**Volume per atom, density and formation energy for a set of crystals of space group Imma that contain titanium**

This table gives volume per atom, density and formation energy for 9 crystals of space group Imma that contain titanium. None of these values are measured. They come from PBEsol calculations carried out in Quantum ESPRESSO. The mean atomic mass is included for reference. It is fixed by the formula, not computed.

```
crystal	volume per atom (Å³)	mean atomic mass (u)	density (g/cm³)	formation energy (eV/atom)
MgTiPtO4	11.852	47.32	6.63	-2.04
TiNbN2	9.919	42.20	7.06	-1.59
TiCrN2	8.894	31.97	5.97	-1.26
TiMoN	11.789	52.61	7.41	-0.98
TiSnS4	21.258	49.14	3.84	-0.83
TiNbC2	10.474	41.20	6.53	-0.81
TiRu	14.257	74.47	8.67	-0.52
TiVRe	15.054	95.01	10.48	-0.29
Li2ZrTi	19.601	38.24	3.24	0.12
```

The mean atomic mass and the density tend to go together in this table: a higher mean atomic mass usually comes with a higher density. The trend does not hold for TiSnS4 and TiNbN2. The mean atomic mass is 49.14 u for TiSnS4 and 42.20 u for TiNbN2, while the density is 3.84 g/cm³ and 7.06 g/cm³ respectively, so the density of TiSnS4 is lower. TiSnS4 has the heavier atoms, yet it is the less dense of the two. This is because its volume per atom is larger, 21.258 Å³ compared with 9.919 Å³ for TiNbN2, which more than offsets the higher mass. The density is highest for TiVRe (10.48 g/cm³) and lowest for Li2ZrTi (3.24 g/cm³).